# Computed values of distance to the site's neighbours and substitution energy for point defects in crystals that contain magnesium

The table below lists the distance to the site's neighbours and substitution energy of 13 point defects in crystals that contain magnesium, as calculated with SevenNet-l3i5+D3(BJ) in SevenNet.

| crystal | crystal structure | defect | mean distance to neighbours (Å) | substitution energy (eV) |
|---|---|---|---|---|
| La2MgGeO6 | R-3 | Al-doped, cell of 40 atoms | 1.9178 | −2.02 |
| Ba2MgP2 | Ibam | S-doped, cell of 30 atoms | 2.6163 | −1.73 |
| Mg3Nb6O11 | P-3m1 | Zr-doped, cell of 40 atoms | 2.1466 | −1.30 |
| Mg3ZnTe4 | P-43m | Cl-doped, cell of 32 atoms | 2.8544 | −1.02 |
| KMgP | Cmme | Ba-doped, −4.5% biaxial strain in the (110) plane, cell of 24 atoms | 3.5034 | −0.72 |
| MgCdSn2O6 | R3 | Sb-doped, cell of 40 atoms | 2.0360 | 1.16 |
| KMgAs | Pmmn | Bi-doped, −3% biaxial strain in the (100) plane, cell of 24 atoms | 2.9150 | 2.04 |
| Mg6SeS5 | P3m1 | Sb-doped, cell of 48 atoms | 2.6495 | 2.70 |
| MgZnO2 | Cm | Cu-doped, cell of 36 atoms | 2.0185 | 2.74 |
| MgScGaSnN4 | Pm | Si-doped, cell of 32 atoms | 2.4666 | 3.57 |
| MgZn3O4 | R-3m | N-doped, cell of 32 atoms | 2.0889 | 3.77 |
| MgZnGe2O6 | R3 | H-doped, cell of 40 atoms | 2.0355 | 4.55 |
| Mg4ZnO5 | C2/m | As-doped, cell of 30 atoms | 2.3504 | 8.25 |

At one end of the range lies Ba-doped KMgP, whose distance to the site's neighbours of 3.5034 Å is the largest in the table. At the other end lies Al-doped La2MgGeO6, with 1.9178 Å. The distance to the site's neighbours and the substitution energy appear to vary independently of each other in this set. A similar distance to the site's neighbours does not guarantee a similar substitution energy. For S-doped Ba2MgP2 and Sb-doped Mg6SeS5, the distance to the site's neighbours is 2.6163 Å and 2.6495 Å, but the substitution energy is −1.73 eV and 2.70 eV.

The defects are neutral, and their energies are given for atoms exchanged with the pure elements.